**Calculated maximum shift of a host atom and density of states near the Fermi level of point defects in crystals that contain calcium**

The table lists maximum shift of a host atom and density of states near the Fermi level for 6 point defects in crystals that contain calcium, calculated with PBEsol in VASP.

| crystal | crystal structure | defect | max. shift of a host atom (Å) | DOS within 0.4 eV of the Fermi level (states/eV per atom) |
|---|---|---|---|---|
| CaMnCoP2 | I-4m2 | Co-on-Mn antisite, cell of 25 atoms | 0.03 | 0.543 |
| CaSi | Cmcm | N interstitial, cell of 33 atoms | 0.23 | 0.361 |
| CaHgBi | half-Heusler | H interstitial, cell of 25 atoms | 0.41 | 0.500 |
| CaAl9CoAu | P-6m2 | Co-on-Al antisite (10-fold site), cell of 24 atoms | 0.43 | 0.287 |
| CaCd3 | Cu3Au type | Cd interstitial, cell of 33 atoms | 0.74 | 0.498 |
| CaSi2 | R-3m | Si interstitial, cell of 25 atoms | 2.09 | 0.261 |

Maximum shift of a host atom and density of states near the Fermi level tend to move in opposite directions here. Crystals with a larger maximum shift of a host atom mostly show a lower density of states near the Fermi level. Compared with the N interstitial in CaSi, the H interstitial in CaHgBi has a larger maximum shift of a host atom (0.41 Å against 0.23 Å) but a higher density of states near the Fermi level (0.500 states/eV per atom against 0.361 states/eV per atom), contrary to the tendency.